Using VASP at the BLYP level, we obtained the ionisation energy and minimum direct gap of 7 films that contain oxygen, as listed below. Each structure had been relaxed with PBE before the present calculations.

| crystal | crystal structure | film | ionisation energy (eV) | minimum direct gap (eV) |
|---|---|---|---|---|
| CO2(001) | P4_12_12 | 9.9 Å | 9.10 | 5.74 |
| HfGeO4(100) | Cmmm | 9.9 Å | 7.54 | 0.60 |
| AgReO4(001) | I4_1/a | 11.6 Å | 7.32 | 2.43 |
| In2Ge2O7(110) | C2/m | 15.9 Å | 7.26 | 1.63 |
| ZrO2(100) | Pca2_1 | 10.6 Å | 6.95 | 3.74 |
| SiO2(100) | P4_12_12 | 12.7 Å | 6.79 | 2.35 |
| MgZnO2(11-20) | P3m1 | 6.6 Å | 5.70 | 2.27 |

At 9.10 eV, the ionisation energy of CO2(001) is the highest in the table. That of MgZnO2(11-20), 5.70 eV, is the lowest. For these crystals, knowing the minimum direct gap gives little indication of the ionisation energy.